We have now calculated the surface energy, work function and mean nearest-neighbour distance for 12 films that contain tantalum, using PBEsol in VASP, and the results are collected in the table.

| crystal | crystal structure | film | surface energy (J/m²) | work function (eV) | mean nearest-neighbour distance (Å) |
|---|---|---|---|---|---|
| LiTaO3(010) | Cmcm | 7.5 Å | 3.134 | 5.376 | 1.8566 |
| TaNi2(001) | I4/mmm | 7.8 Å | 2.771 | 5.128 | 2.5337 |
| TiTaSi4(010) | Amm2 | 3.5 Å | 2.247 | 4.716 | 2.4708 |
| TaAlCo2(110) | P4/mmm | 9.8 Å | 2.620 | 4.637 | 2.4828 |
| TaAs(110) | I4_1md | 3.6 Å | 2.008 | 4.353 | 2.5447 |
| TaNbAsP(010) | Pc | 9.6 Å | 2.246 | 4.225 | 2.4918 |
| TaSiC2(11-20) | R3m | 8.0 Å | 2.083 | 4.180 | 1.9031 |
| TaWN2(100) | Imm2 | 4.3 Å | 2.935 | 4.127 | 2.0906 |
| Ta2N(110) | I4_1/amd | 7.7 Å | 3.295 | 3.733 | 2.0589 |
| TaNb2CN2(001) | Immm | 18.7 Å | 1.990 | 3.476 | 2.1486 |
| YTaSi2(010) | Pmc2_1 | 10.6 Å | 1.738 | 3.280 | 2.5659 |
| BaTaS3(10-10) | P6_3/mmc | 5.9 Å | 0.304 | 2.910 | 2.6022 |

On the whole, the surface energy goes down as the mean nearest-neighbour distance goes up, although some crystals may not fit the trend. TaNi2(001) and TaSiC2(11-20) go against this. The mean nearest-neighbour distance of TaNi2(001) is larger (2.5337 Å versus 1.9031 Å), but its surface energy, 2.771 J/m², is higher than the 2.083 J/m² of TaSiC2(11-20).

Likewise, TaNbAsP(010) has a larger mean nearest-neighbour distance than TaNb2CN2(001) (2.4918 Å and 2.1486 Å), while its surface energy is higher, with 2.246 J/m² for TaNbAsP(010) and 1.990 J/m² for TaNb2CN2(001). At the top end of the mean nearest-neighbour distance column is BaTaS3(10-10) (2.6022 Å), and at the bottom end is LiTaO3(010) (1.8566 Å).